# Elastic constant C13, basal-plane product of resistivity and mean free path, basal-plane Drude plasma energy and transverse speed of sound across crystals of space group I4/mmm, as calculated

VASP 6.6.1 calculations at the PBE level supplied the elastic constant C13, basal-plane product of resistivity and mean free path, basal-plane Drude plasma energy and transverse speed of sound of the 7 crystals of space group I4/mmm collected here.

| crystal | C13 (GPa) | basal-plane product of resistivity and mean free path (×10⁻¹⁶ Ω m²) | basal-plane Drude plasma energy (eV) | transverse speed of sound (km/s) |
|---|---|---|---|---|
| Hf2TaC3 | 111.5 | 13.6 | 5.4 | 3.95 |
| Ti2Zn | 106.7 | 9.7 | 3.9 | 2.96 |
| Hf2TiC3 | 105.6 | 29.9 | 3.1 | 4.14 |
| Zr2Zn | 90.1 | 9.3 | 4.5 | 2.29 |
| NiCuSn | 94.3 | 8.7 | 6.4 | 2.22 |
| BaZn2B2 | 31.6 | 10.9 | 5.5 | 2.40 |
| Hf2Zn | 95.0 | 10.6 | 4.6 | 2.18 |

Hf2Zn has the lowest transverse speed of sound in the set, 2.18 km/s, while that of Hf2TiC3 is the highest, at 4.14 km/s. Where the transverse speed of sound is higher, the basal-plane product of resistivity and mean free path is usually larger too. One pair that goes against it is Zr2Zn and Hf2Zn. Although Zr2Zn has the higher transverse speed of sound, 2.29 km/s compared with 2.18 km/s, its basal-plane product of resistivity and mean free path of 9.3 ×10⁻¹⁶ Ω m² is smaller than the 10.6 ×10⁻¹⁶ Ω m² of Hf2Zn.